This table collects our r2SCAN results for the lattice parameter a, elastic constant C11 and elastic constant C12 of 7 crystals of space group Fm-3m that contain fluorine. We run all calculations in VASP.

```json
[
  {"crystal": "ZrTaF6", "a (Å)": 8.30, "C11 (GPa)": 270.86, "C12 (GPa)": 22.8},
  {"crystal": "Rb2KAlF6", "a (Å)": 8.65, "C11 (GPa)": 98.90, "C12 (GPa)": 20.5},
  {"crystal": "Cs2MnF6", "a (Å)": 8.92, "C11 (GPa)": 29.88, "C12 (GPa)": 16.2},
  {"crystal": "Cs2PdF6", "a (Å)": 8.99, "C11 (GPa)": 28.32, "C12 (GPa)": 13.8},
  {"crystal": "Cs2PtF6", "a (Å)": 9.01, "C11 (GPa)": 28.02, "C12 (GPa)": 13.4},
  {"crystal": "Rb2KScF6", "a (Å)": 9.03, "C11 (GPa)": 91.62, "C12 (GPa)": 14.4},
  {"crystal": "Rb2KAsF6", "a (Å)": 9.07, "C11 (GPa)": 86.13, "C12 (GPa)": 16.2}
]
```

In most cases, a higher elastic constant C12 goes with a higher elastic constant C11. Cs2MnF6 and Rb2KScF6 go against this tendency: Cs2MnF6 has the higher elastic constant C12 (16.2 GPa against 14.4 GPa), yet its elastic constant C11 is lower, 29.88 GPa against 91.62 GPa.